For 6 point defects in crystals that contain germanium, the change in volume per atom and distance to the site's neighbours were calculated with MACE-MPA-0 using MACE 0.3.16, and the results are collected below.

\begin{tabular}{lrrrr}
\hline
crystal & crystal structure & defect & change in volume (\%) & mean distance to neighbours (Å) \\
\hline
CdGeAs2 & Aem2 & 12.5\% Sb & 1.5 & 2.72 \\
Hf4Co7Ge6 & Im-3m & 7.14\% Ni & 0.4 & 2.52 \\
Si9Ge7 & P3m1 & 14.3\% As & 0.2 & 2.48 \\
Si7Ge3 & Cm & P-doped, cell of 30 atoms & -0.9 & 2.36 \\
Si13Ge & R3m & 7.69\% P & -1.4 & 2.35 \\
HfGe2N4 & Cc & C-doped, cell of 28 atoms & 0.3 & 1.94 \\
\hline
\end{tabular}

Looking at the distance to the site's neighbours, C-doped HfGe2N4 is at the low end of the table with 1.94 Å and CdGeAs2 with 12.5% Sb at the high end with 2.72 Å. A larger distance to the site's neighbours tends to come with a larger change in volume per atom in this table. P-doped Si7Ge3 and C-doped HfGe2N4 go against this: P-doped Si7Ge3 has a distance to the site's neighbours of 2.36 Å and C-doped HfGe2N4 one of 1.94 Å, but the change in volume per atom is -0.9 % for P-doped Si7Ge3 and 0.3 % for C-doped HfGe2N4, so that of P-doped Si7Ge3 is smaller.